Here we have calculated the c-axis Drude plasma energy and product of resistivity and mean free path for 7 crystals of two elements, using PBEsol as the method and FLEUR as the program, and collected the results in a table. For these calculations we started from crystal structures that had been relaxed with PBE. One column needs no calculation at all: the mean atomic mass comes straight from the formula of each crystal.

```
crystal  structure  c-axis Drude plasma energy (eV)  resistivity × mean free path (×10⁻¹⁶ Ω m²)  mean atomic mass (u)
ZrH2        I4/mmm                            3.747                                        19.6                  31.1
HfH2        I4/mmm                            4.030                                        19.0                  60.2
AgAu        P4/mmm                            8.050                                         9.5                 152.4
RuRe       WC type                            7.814                                         5.8                 143.6
NbRh        P4/mmm                            7.577                                         5.8                  97.9
PdIr        P4/mmm                            7.289                                         5.0                 149.3
PdRh        P4/mmm                            7.411                                         4.2                 104.7
```

There is a clear trend between the c-axis Drude plasma energy and the mean atomic mass. On the whole, the crystals with a higher c-axis Drude plasma energy also show a higher mean atomic mass. Not every pair follows the trend, however. NbRh has a higher c-axis Drude plasma energy than PdIr, with 7.577 eV compared with 7.289 eV, but its mean atomic mass of 97.9 u is lower than the 149.3 u of PdIr. Of all the crystals listed, AgAu has the highest c-axis Drude plasma energy (8.050 eV) and ZrH2 the lowest (3.747 eV).